**Calculated defect formation energy and density of states near the Fermi level of point defects in crystals that contain titanium**

Listed here are 7 point defects in crystals that contain titanium together with their defect formation energy and density of states near the Fermi level. The calculations used PBEsol as implemented in GPAW 26.7.0.

```json
[
  {"crystal": "Ti3IrSi4", "crystal structure": "Pm", "defect": "Si-on-Ir antisite, cell of 32 atoms", "defect formation energy (eV)": 2.2, "DOS within 0.4 eV of the Fermi level (states/eV per atom)": 0.56},
  {"crystal": "TiTaNbC3", "crystal structure": "Pm", "defect": "O interstitial, cell of 25 atoms", "defect formation energy (eV)": 2.1, "DOS within 0.4 eV of the Fermi level (states/eV per atom)": 0.31},
  {"crystal": "TiTaSi4", "crystal structure": "Amm2", "defect": "Ti-on-Ta antisite, cell of 30 atoms", "defect formation energy (eV)": -1.0, "DOS within 0.4 eV of the Fermi level (states/eV per atom)": 0.39},
  {"crystal": "Ti2Ni", "crystal structure": "antifluorite", "defect": "Ti vacancy, cell of 23 atoms", "defect formation energy (eV)": 1.4, "DOS within 0.4 eV of the Fermi level (states/eV per atom)": 1.52},
  {"crystal": "Ti3TaSi4", "crystal structure": "Pmmm", "defect": "Ti vacancy (site 1 of 3), cell of 31 atoms", "defect formation energy (eV)": 2.1, "DOS within 0.4 eV of the Fermi level (states/eV per atom)": 0.59},
  {"crystal": "Ti3SeS5", "crystal structure": "–", "defect": "S vacancy (site 2 of 5), sheet, cell of 26 atoms", "defect formation energy (eV)": 2.1, "DOS within 0.4 eV of the Fermi level (states/eV per atom)": 0.35},
  {"crystal": "TiPt3", "crystal structure": "Cmmm", "defect": "Pt vacancy (site 1 of 2), −0.5% biaxial strain in the (110) plane, cell of 31 atoms", "defect formation energy (eV)": 2.1, "DOS within 0.4 eV of the Fermi level (states/eV per atom)": 0.51}
]
```

In this table, density of states near the Fermi level and defect formation energy show no clear relation. Of all entries, the Ti vacancy in Ti2Ni has the highest density of states near the Fermi level (1.52 states/eV per atom) and the O interstitial in TiTaNbC3 the lowest (0.31 states/eV per atom).

Each defect is neutral, and atoms added or removed are exchanged with the pure elements.